For 6 films with (110) faces I give here the electron affinity, ionisation energy and band gap. The values come from my own calculations with PBEsol+D3, run in GPAW 26.7.0. Before these calculations I relaxed the crystal structures with a different method, r2SCAN.

| crystal | crystal structure | film | electron affinity (eV) | ionisation energy (eV) | band gap (eV) |
|---|---|---|---|---|---|
| TlBi(110) | zinc blende | 4.8 Å | 3.7 | 4.1 | 0.5 |
| AlSb(110) | zinc blende | 13.2 Å | 4.2 | 4.9 | 0.7 |
| AlP(110) | zinc blende | 13.5 Å | 4.6 | 5.6 | 1.0 |
| CaC2(110) | I4/mmm | 16.2 Å | 3.6 | 4.9 | 1.3 |
| GaAgSe2(110) | I-42d | 8.4 Å | 4.3 | 5.7 | 1.4 |
| Li2SiO3(110) | Cmc2_1 | 14.0 Å | 1.3 | 5.7 | 4.4 |

I see a general tendency for the ionisation energy to be higher in crystals whose band gap is larger. CaC2(110) has a larger band gap than AlP(110) (1.3 eV against 1.0 eV), yet its ionisation energy is lower: 4.9 eV against 5.6 eV. The band gap ranges from 0.5 eV for TlBi(110) to 4.4 eV for Li2SiO3(110).